**Elastic constant C44, shear modulus and volume per atom across crystals of space group P3m1**

The table lists the elastic constant C44, shear modulus and volume per atom of 8 crystals of space group P3m1, calculated with LDA in VASP.

| crystal | C44 (GPa) | shear modulus (GPa) | volume per atom (Å³) |
|---|---|---|---|
| Al2GaInN4 | 77.02 | 94.4 | 11.634 |
| SiGe | 47.18 | 56.9 | 20.930 |
| AlGa2As3 | 38.76 | 44.1 | 22.229 |
| Ga3As2N | 41.93 | 41.3 | 18.252 |
| AlGaSbP | 29.47 | 38.4 | 23.784 |
| AlGa2Sb3 | 28.28 | 32.1 | 28.137 |
| Zn2CdO3 | 20.67 | 29.3 | 12.704 |
| YAgSe2 | 9.09 | 16.7 | 24.475 |

Shear modulus and elastic constant C44 mostly rise together: a higher shear modulus usually means a higher elastic constant C44. AlGa2As3 goes against this: its shear modulus is higher than that of Ga3As2N (44.1 GPa against 41.3 GPa), yet its elastic constant C44 is lower (38.76 GPa against 41.93 GPa). The highest shear modulus belongs to Al2GaInN4 at 94.4 GPa, the lowest shear modulus to YAgSe2 at 16.7 GPa.